# Comparison of density, Debye temperature and mean nearest-neighbour distance across crystals of space group Cmmm

Calculations with PBE in the unnamed code were carried out for 10 crystals of space group Cmmm, and the resulting density, Debye temperature and mean nearest-neighbour distance are tabulated below. No calculation is needed for the mean atomic mass, which is determined by the formula of each crystal.

\begin{tabular}{lrrrr}
\hline
crystal & mean atomic mass (u) & density (g/cm³) & elastic Debye temperature (K) & mean nearest-neighbour distance (Å) \\
\hline
Sc3GaN4 & 32.6 & 4.869 & 749.3 & 2.20 \\
WMo2O9 & 43.3 & 4.720 & 630.1 & 1.91 \\
CrW2O9 & 47.0 & 5.365 & 604.1 & 1.86 \\
YAlIn2N4 & 50.2 & 6.781 & 522.1 & 2.22 \\
Ba2SrZr2SnO9 & 53.8 & 6.081 & 511.2 & 2.25 \\
CaZr2PbO6 & 52.6 & 6.243 & 497.8 & 2.20 \\
Li7Sn2 & 31.8 & 2.974 & 358.7 & 2.74 \\
BaSrPb2O6 & 73.5 & 7.671 & 339.1 & 2.30 \\
NbW & 138.4 & 13.559 & 312.6 & 2.80 \\
Li7Pb2 & 51.4 & 4.564 & 259.3 & 2.80 \\
\hline
\end{tabular}

A tendency can be seen in the table: where the Debye temperature is higher, the mean nearest-neighbour distance is usually smaller. An exception to this is found in Sc3GaN4 and CrW2O9. The Debye temperature of Sc3GaN4 is higher (749.3 K against 604.1 K), yet its mean nearest-neighbour distance is larger, at 2.20 Å compared with 1.86 Å. The table may be divided into the 3 crystals that contain lead and the others. The mean Debye temperature is 365.4 K in the first group and 526.9 K in the second. The Debye temperature ranges from 259.3 K for Li7Pb2 to 749.3 K for Sc3GaN4.